Calculated mean nearest-neighbour distance, work function, density of states near the Fermi level and surface energy of films with (111) faces that contain aluminium

The table below lists the calculated mean nearest-neighbour distance, work function, density of states near the Fermi level and surface energy of 6 films with (111) faces that contain aluminium. All values were obtained with PBEsol in Quantum ESPRESSO 7.5.

| crystal | crystal structure | film | mean nearest-neighbour distance (Å) | work function (eV) | DOS within 0.2 eV of the Fermi level (states/eV per atom) | surface energy (J/m²) |
|---|---|---|---|---|---|---|
| Zr3Al(111) | Cu3Au type | 5.0 Å | 2.8925 | 4.04 | 2.0 | 1.859 |
| Al(111) | fcc | 14.0 Å | 2.8366 | 4.07 | 0.5 | 0.967 |
| Al3Cu(111) | Cu3Au type | 11.2 Å | 2.6608 | 4.01 | 0.4 | 0.926 |
| AlPt3(111) | Cu3Au type | 4.5 Å | 2.6326 | 5.34 | 1.0 | 1.967 |
| Al2Pt(111) | antifluorite | 6.8 Å | 2.4939 | 4.12 | 0.4 | 1.334 |
| AlCo3(111) | Cu3Au type | 6.1 Å | 2.4550 | 4.91 | 1.4 | 2.092 |

The work function and the surface energy tend to rise together: a larger work function usually comes with a higher surface energy. Against this trend, Al(111) has a larger work function than Zr3Al(111) (4.07 eV versus 4.04 eV), and still the surface energy of Al(111) is lower: 0.967 J/m² against 1.859 J/m². Among these crystals, AlCo3(111) has the highest surface energy (2.092 J/m²), while Al3Cu(111) has the lowest (0.926 J/m²).